## Crystals of space group R3m that contain selenium: Grüneisen parameter and shear modulus

This table holds Grüneisen parameter and shear modulus of 14 crystals of space group R3m that contain selenium. Each value is a PET-OMAD-S result from UPET 0.3.1.

| crystal | Grüneisen parameter at 300 K | shear modulus (GPa) |
|---|---|---|
| ZnBeTeSe | 0.87 | 32.84 |
| GeSnSeS | 1.53 | 25.87 |
| MgPbTeSe | 1.76 | 25.01 |
| Zn2TeSe | 0.93 | 24.42 |
| SnPbSeS | 2.37 | 24.40 |
| GePbTeSe | 1.93 | 22.72 |
| ZnCdSeS | 0.70 | 21.91 |
| CdPbTeSe | 3.33 | 21.22 |
| ZnCdSe2 | 0.63 | 20.81 |
| ZnHgSe2 | 0.45 | 19.65 |
| MgZnSe2 | 0.63 | 18.88 |
| Cd2TeSe | 0.57 | 13.72 |
| MgCdSe2 | 0.49 | 13.20 |
| MgSe | 0.31 | 10.51 |

Of all entries, CdPbTeSe shows the largest Grüneisen parameter (3.33) and MgSe the smallest (0.31). As a rule, where the Grüneisen parameter is larger, the shear modulus is higher too. Against the trend, CdPbTeSe has a larger Grüneisen parameter than ZnBeTeSe, 3.33 against 0.87, and a shear modulus that is lower, 21.22 GPa against 32.84 GPa. Split the table into the 4 crystals that contain lead and the rest. The mean Grüneisen parameter is 2.35 in the first group and 0.71 in the second.